**Effective hole mass and band gap of crystals of three elements**

The 6 crystals of three elements in this table are compared by effective hole mass and band gap. The calculations used PBEsol+D3(BJ) and were run in GPAW. All calculations used structures previously relaxed with PBE. The mean atomic mass is obtained from the formula alone and is not an outcome of the calculations.

| crystal | hole mass (mₑ) | band gap (eV) | mean atomic mass (u) |
|---|---|---|---|
| Al4GaP5 (I-4) | 0.31 | 1.5 | 33.3 |
| Na2ZnS2 (Ibam) | 0.70 | 2.3 | 35.1 |
| ZnGeP2 (I-42d) | 0.17 | 1.1 | 50.0 |
| Al3SbAs2 (Cm) | 0.20 | 0.6 | 58.8 |
| Al2SbAs (R3m) | 0.17 | 0.3 | 62.7 |
| CsRbAu2 (P4/mmm) | 0.20 | 0.6 | 153.1 |

Na2ZnS2 has the largest band gap in the table (2.3 eV). The smallest band gap is found for Al2SbAs (0.3 eV). There is a general tendency for the band gap to be smaller where the mean atomic mass is higher. The tendency does not hold for Na2ZnS2 and Al4GaP5. The mean atomic mass of Na2ZnS2, 35.1 u, is higher than that of Al4GaP5, 33.3 u, but its band gap, 2.3 eV, is larger than the 1.5 eV of Al4GaP5.